Project table of point defects in crystals that contain palladium with change in volume per atom, distance to the site's neighbours and density of states near the Fermi level

The table below lists the change in volume per atom, distance to the site's neighbours and density of states near the Fermi level of 13 point defects in crystals that contain palladium, all calculated with r2SCAN in the unnamed code.

| crystal | crystal structure | defect | change in volume (%) | mean distance to neighbours (Å) | DOS within 0.4 eV of the Fermi level (states/eV per atom) |
|---|---|---|---|---|---|
| Pd4S | P-42_1c | O-doped, cell of 40 atoms | −0.843 | 2.404 | 0.590 |
| Co3PdSi3Ge | R3 | Sb-doped, cell of 32 atoms | 2.123 | 2.714 | 0.389 |
| Ni3PdSi2Ge2 | Pm | 25% Bi | 6.493 | 2.776 | 0.334 |
| Pd | fcc | 6.25% Ta | 0.444 | 2.738 | 1.162 |
| CaPd5Se | P4/mmm | Zn-doped, cell of 28 atoms | −2.173 | 2.799 | 0.363 |
| Ti3Pd5 | P4/mmm | Zr-doped, cell of 32 atoms | 1.231 | 2.969 | 0.679 |
| PdTe | NiAs type | I-doped, cell of 32 atoms | 0.767 | 2.934 | 0.511 |
| AuPdSn8 | C222 | Bi-doped, cell of 30 atoms | 0.664 | 3.054 | 0.390 |
| Pd2Si | P-62m | Co-doped, cell of 27 atoms | −1.246 | 2.282 | 0.284 |
| Cu3Pd | Cu3Au type | 3.7% Au | 1.527 | 2.668 | 0.339 |
| ThPd2Si2 | I4/mmm | Pt-doped, cell of 25 atoms | 0.032 | 2.480 | 0.446 |
| In3Pd2 | P-3m1 | Pb-doped, cell of 30 atoms | 0.922 | 2.816 | 0.276 |
| TaPd3 | I4/mmm | Ag-doped, cell of 36 atoms | 0.377 | 2.802 | 0.376 |

The highest density of states near the Fermi level belongs to Pd with 6.25% Ta, with 1.162 states/eV per atom, and the lowest density of states near the Fermi level to Pb-doped In3Pd2, with 0.276 states/eV per atom. Plotting the distance to the site's neighbours against the density of states near the Fermi level for this set gives no clear pattern.